# Crystals of the CdI2 type: calculated maximum atomic spin moment, maximum zone-centre phonon frequency without LO shift, volume per atom and lattice parameter c

The following table reports calculated values of the maximum atomic spin moment, maximum zone-centre phonon frequency without LO shift, volume per atom and lattice parameter c for 9 crystals of the CdI2 type, obtained at the rev-vdW-DF2 level in VASP 6.6.1.

```
crystal  max. spin moment of an atom (μB)  max. phonon at Γ, no LO shift (cm⁻¹)  volume per atom (Å³)  c (Å)
MnCl2                                4.43                                   247                22.329   5.77
CoCl2                                2.48                                   255                19.858   5.69
NiCl2                                1.42                                   261                19.382   5.63
FeI2                                 3.36                                   180                30.396   6.71
NiBr2                                1.35                                   201                23.183   6.03
CuBr2                                0.41                                   159                23.225   5.88
MnBr2                                4.40                                   207                26.387   6.22
NiI2                                 1.19                                   159                28.823   6.50
CoO2                                 0.49                                   562                 9.505   4.18
```

CoO2 has the smallest volume per atom in the table, 9.505 Å³, whereas that of FeI2, 30.396 Å³, is the largest. Taken together, the entries show the volume per atom growing with the lattice parameter c in most cases, so that a larger lattice parameter c mostly goes with a larger volume per atom. One pair that goes against it is NiBr2 and CuBr2. Although NiBr2 has the larger lattice parameter c, 6.03 Å compared with 5.88 Å, its volume per atom of 23.183 Å³ is smaller than the 23.225 Å³ of CuBr2. Descending a group in the series NiCl2 19.382 Å³, NiBr2 23.183 Å³, NiI2 28.823 Å³, with all other elements fixed, one finds the volume per atom increasing steadily.